The table lists distance to the site's neighbours, maximum gap near the Fermi level and change in volume per atom for 15 point defects in crystals that contain mercury, calculated with HSE06 in the unnamed plane-wave code.

<table>
<tr><th>crystal</th><th>crystal structure</th><th>defect</th><th>mean distance to neighbours (Å)</th><th>max. gap near the Fermi level (eV)</th><th>change in volume (%)</th></tr>
<tr><td>Ag2HgSiSe2S2</td><td>C2</td><td>O-doped, cell of 32 atoms</td><td>1.58</td><td>1.2</td><td>-1.7</td></tr>
<tr><td>Cd3Hg2SeS4</td><td>I-4m2</td><td>Zn-doped, cell of 30 atoms</td><td>2.38</td><td>1.0</td><td>-1.6</td></tr>
<tr><td>Ag2HgGeTe3S</td><td>Cm</td><td>As-doped, cell of 32 atoms</td><td>2.51</td><td>0.2</td><td>-0.5</td></tr>
<tr><td>Mg2Zn2HgSe5</td><td>I-4m2</td><td>P-doped, cell of 50 atoms</td><td>2.51</td><td>1.7</td><td>0.0</td></tr>
<tr><td>GaCuHg2S4</td><td>I-4</td><td>25% Ag</td><td>2.53</td><td>1.1</td><td>-1.5</td></tr>
<tr><td>MgHgS2</td><td>Cm</td><td>Au-doped, cell of 32 atoms</td><td>2.53</td><td>0.9</td><td>0.1</td></tr>
<tr><td>Cu2HgGeS4</td><td>Pmn2_1</td><td>Cd-doped, cell of 32 atoms</td><td>2.55</td><td>1.3</td><td>-0.1</td></tr>
<tr><td>Ag2HgSiTe2Se2</td><td>C2</td><td>Au-doped, cell of 32 atoms</td><td>2.70</td><td>0.7</td><td>-1.0</td></tr>
<tr><td>Cu2HgSiTe4</td><td>I-42m</td><td>Zn-doped, cell of 40 atoms</td><td>2.70</td><td>1.0</td><td>-0.9</td></tr>
<tr><td>MgHg3Te4</td><td>I-42m</td><td>Ga-doped, cell of 32 atoms</td><td>2.72</td><td>0.6</td><td>0.1</td></tr>
<tr><td>Ag2HgSnSe2S2</td><td>C2</td><td>12.5% Au</td><td>2.73</td><td>0.9</td><td>-0.2</td></tr>
<tr><td>HgZnTe2</td><td>I-42d</td><td>Bi-doped, cell of 32 atoms</td><td>2.78</td><td>0.5</td><td>0.4</td></tr>
<tr><td>CdHg2Se2S</td><td>Cmc2_1</td><td>Te-doped, cell of 36 atoms</td><td>2.78</td><td>0.5</td><td>1.8</td></tr>
<tr><td>HgS</td><td>zinc blende</td><td>6.25% Pb</td><td>2.81</td><td>0.8</td><td>2.4</td></tr>
<tr><td>ZnHg3Se2S2</td><td>Pmm2</td><td>I-doped, cell of 32 atoms</td><td>3.06</td><td>0.5</td><td>3.5</td></tr>
</table>

The largest distance to the site's neighbours in the table belongs to I-doped ZnHg3Se2S2 (3.06 Å), the smallest distance to the site's neighbours to O-doped Ag2HgSiSe2S2 (1.58 Å). Where the distance to the site's neighbours is larger, the change in volume per atom is mostly larger as well. Against the trend, Au-doped Ag2HgSiTe2Se2, although its distance to the site's neighbours (2.70 Å) is larger than that of P-doped Mg2Zn2HgSe5 (2.51 Å), has a change in volume per atom of -1.0 %, which is smaller than the 0.0 % of P-doped Mg2Zn2HgSe5.